# Calculated density and volume per atom for crystals of space group P4_32_12

Here are 8 crystals of space group P4_32_12. The columns show density and volume per atom. These are calculated values. The method is PET-OMat-S, and the program is UPET. One column is not computed: the mean atomic mass. It is taken from the formula.

| crystal | mean atomic mass (u) | density (g/cm³) | volume per atom (Å³) |
|---|---|---|---|
| CdP2 | 58.1 | 4.025 | 23.976 |
| HgP2 | 87.5 | 6.095 | 23.843 |
| Ge | 72.6 | 5.566 | 21.668 |
| ZnP2 | 42.4 | 3.487 | 20.212 |
| TeO2 | 53.2 | 5.608 | 15.751 |
| SiO2 | 20.0 | 2.170 | 15.327 |
| Cu2S | 53.1 | 5.965 | 14.768 |
| C | 12.0 | 3.521 | 5.665 |

The top value of the volume per atom belongs to CdP2: 23.976 Å³. The bottom value belongs to C: 5.665 Å³. There is a trend here. Where the volume per atom is larger, the mean atomic mass is mostly higher as well.

Not every pair fits. CdP2 has the larger volume per atom, 23.976 Å³ compared with 23.843 Å³ for HgP2. Its mean atomic mass, 58.1 u, is lower than the 87.5 u of HgP2. One element moves down its group in ZnP2 20.212 Å³, CdP2 23.976 Å³, HgP2 23.843 Å³. The volume per atom rises at some steps and falls at others. Group the crystals by whether they contain phosphorus. The 3 that do average 22.677 Å³ in volume per atom. The others average 14.636 Å³.